# On the maximum shift of a host atom and outward shift of the neighbours of platinum vacancies

Here we turn to 11 platinum vacancies. Their maximum shift of a host atom and outward shift of the neighbours, as listed in the table, come from calculations with r2SCAN performed in VASP.

| crystal | crystal structure | defect | max. shift of a host atom (Å) | mean outward shift of neighbours (Å) |
|---|---|---|---|---|
| Na2PtC2 | P-3m1 | Pt vacancy, cell of 29 atoms | 0.121 | 0.00 |
| Pd2Pt2SiGe | Pmmm | Pt vacancy, cell of 23 atoms | 0.099 | −0.03 |
| CoNiPtSi6 | P3m1 | Pt vacancy, cell of 35 atoms | 0.297 | −0.22 |
| Cu3Pt | Cu3Au type | Pt vacancy, cell of 31 atoms | 0.046 | −0.05 |
| PdPtSi2 | P2_1/m | Pt vacancy, cell of 31 atoms | 0.229 | −0.10 |
| PtIr | R-3m | Pt vacancy, cell of 31 atoms | 0.107 | −0.06 |
| AlPt | P2_13 | Pt vacancy, cell of 31 atoms | 0.095 | −0.03 |
| Ti4PdPt3Ge4 | P-43m | Pt vacancy, cell of 23 atoms | 0.214 | −0.14 |
| Pt2MoSi3 | Pmc2_1 | Pt vacancy (5-fold site), cell of 23 atoms | 0.190 | −0.08 |
| PtP2 | Pa-3 | Pt vacancy, cell of 23 atoms | 0.057 | −0.05 |
| YInPt | P-62m | Pt vacancy (next to 3 In and 6 Y), cell of 26 atoms | 0.064 | 0.02 |

Where the maximum shift of a host atom is larger, the outward shift of the neighbours is usually smaller. The tendency is not without exceptions. Thus the Pt vacancy in Na2PtC2 has a larger maximum shift of a host atom than the Pt vacancy in Cu3Pt (0.121 Å against 0.046 Å), yet its outward shift of the neighbours is larger: 0.00 Å compared with −0.05 Å. In the case of the Pt vacancy in Pd2Pt2SiGe and the Pt vacancy in PtP2, the trend fails as well. With 0.099 Å, the maximum shift of a host atom of the Pt vacancy in Pd2Pt2SiGe is larger than that of the Pt vacancy in PtP2 (0.057 Å), whereas the outward shift of the neighbours of the Pt vacancy in Pd2Pt2SiGe, at −0.03 Å, is larger than the −0.05 Å of the Pt vacancy in PtP2.